For 14 sheets that contain selenium, interlayer binding energy, mean nearest-neighbour distance and layer spacing were calculated with MACE-MPA-0+D3(BJ) in MACE 0.3.16, and the table gives the results.

```
crystal                             form  binding energy of the two layers (J/m²)  mean nearest-neighbour distance (Å)  layer spacing (Å)
BiSbTeSe2        turned 180°, Se over Se                                   0.2033                                2.904              10.63
SnSe2            turned 180°, Se over Se                                   0.2325                                2.720               6.70
Sb2Te2Se         turned 180°, Te over Se                                   0.2684                                2.948              10.83
GaInTeSe            parallel, Te over In                                   0.2907                                2.637               8.33
Ga2SeS      turned 180°, S over a hollow                                   0.2929                                2.409               7.89
InSe             turned 180°, Se over In                                   0.2929                                2.664               8.61
GaSe             turned 180°, Se over Ga                                   0.3171                                2.457               8.14
Ga2TeSe          turned 180°, Te over Ga                                   0.3390                                2.508               8.14
BiSbTe2Se        turned 180°, Te over Sb                                   0.4217                                3.010              10.10
Bi2Te2Se         turned 180°, Te over Bi                                   0.4279                                3.053              10.18
InSbTe2Se        turned 180°, Te over Se                                   0.4301                                2.923               9.92
WSeS                  parallel, S over W                                   0.5359                                2.453               6.24
MoTeSe              parallel, Te over Mo                                   0.5420                                2.606               6.73
WTeSe      turned 180°, Se over a hollow                                   0.6016                                2.610               6.57
```

- As a rule, though not in every case, the crystals with a larger layer spacing also have a larger mean nearest-neighbour distance.
- GaSe and SnSe2 go against this tendency. The layer spacing of GaSe is 8.14 Å and that of SnSe2 is 6.70 Å, but the mean nearest-neighbour distance of GaSe, 2.457 Å, is smaller than that of SnSe2, 2.720 Å.
- Averaged over the 4 crystals that contain antimony, the layer spacing is 10.37 Å, against 7.75 Å for the rest.
- The layer spacing is largest for Sb2Te2Se and smallest for WSeS.